Calculated lattice parameter a and density of states near the Fermi level for crystals of space group P4/mbm that contain boron

Here are 9 crystals of space group P4/mbm that contain boron. For each I give the lattice parameter a and density of states near the Fermi level as I calculated them at the PBEsol level with Quantum ESPRESSO.

| crystal | a (Å) | DOS within 0.2 eV of the Fermi level (states/eV per atom) |
|---|---|---|
| FeRe2B2 | 5.3480 | 0.72 |
| CoRe2B2 | 5.3685 | 0.63 |
| RuRe2B2 | 5.4412 | 0.62 |
| OsRe2B2 | 5.4471 | 0.58 |
| Ta3B2 | 6.1571 | 0.28 |
| Nb3B2 | 6.1636 | 0.27 |
| LaB2C2 | 5.3803 | 0.19 |
| YB2C2 | 5.3273 | 0.18 |
| ScB2C2 | 5.2568 | 0.17 |

Lattice parameter a and density of states near the Fermi level don't seem to be connected here in any obvious way.